Data on minimum direct gaps for crystals that contain lead

The table lists minimum direct gaps for 11 crystals that contain lead, calculated with optB88-vdW in CP2K. Structures: relaxed with r2SCAN prior to the calculations reported here. The mean atomic mass is not a calculated result. It follows from the chemical formula.

| crystal | minimum direct gap (eV) | mean atomic mass (u) |
|---|---|---|
| Pb2TeS (R-3m) | 0.6 | 143.51 |
| SnPb4Te5 (R-3m) | 0.6 | 158.55 |
| ZnPb2Te2Se (P3m1) | 0.8 | 135.66 |
| Tl2SnPbF6 (P4/mmm) | 0.9 | 84.87 |
| Cs2Pb2Br3Cl3 (Pmm2) | 1.8 | 102.63 |
| SrTi2PbO6 (P4/mmm) | 2.0 | 48.65 |
| Cs2SnPbF6 (P4/mmm) | 2.1 | 70.57 |
| Rb2SnPbF6 (P4/mmm) | 2.2 | 61.08 |
| K2SnPbF6 (P4/mmm) | 2.2 | 51.81 |
| ZrTiSnPbO6 (Imm2) | 2.3 | 56.10 |
| Ti4Pb2O9F2 (C2/m) | 2.6 | 46.34 |

Crystals with a higher mean atomic mass tend to have a smaller minimum direct gap. An exception is Rb2SnPbF6: its mean atomic mass is higher than that of SrTi2PbO6 (61.08 u against 48.65 u), but its minimum direct gap is larger (2.2 eV against 2.0 eV).